Minimum direct gaps in a set of crystals that contain iodine

This table holds calculated minimum direct gaps for 13 crystals that contain iodine. The method was LDA, run in ABINIT 10.8.3. Structural relaxation was done first, with PBE+D3(BJ), not with the method used for the values here. Bear in mind that the mean atomic mass is not a computed value. The formula fixes it.

| crystal | mean atomic mass (u) | minimum direct gap (eV) |
|---|---|---|
| CuI (P3m1) | 95 | 1.36 |
| MgI2 (R-3m) | 93 | 3.49 |
| ScNbP2I2 (Pm) | 76 | 0.71 |
| Ca2I3Br (P3m1) | 90 | 3.89 |
| SiPbI6 (C2) | 125 | 0.73 |
| PbI2 (P3m1) | 154 | 2.02 |
| Sn2I3Br (P3m1) | 116 | 1.58 |
| Sr2I3Br (P3m1) | 106 | 3.63 |
| Pb2I3Br (P3m1) | 146 | 2.03 |
| TiPbI6 (R3) | 127 | 0.82 |
| BiIO (P4/nmm) | 117 | 1.72 |
| CuI (wurtzite) | 95 | 1.03 |
| BeIBr (Ima2) | 72 | 4.32 |

- There is no clear link between minimum direct gap and mean atomic mass in this table.
- For the 5 crystals that contain bromine, the minimum direct gap averages 3.09 eV. For all the others it averages 1.49 eV.
- The largest minimum direct gap belongs to BeIBr, with 4.32 eV. The smallest minimum direct gap belongs to ScNbP2I2, with 0.71 eV.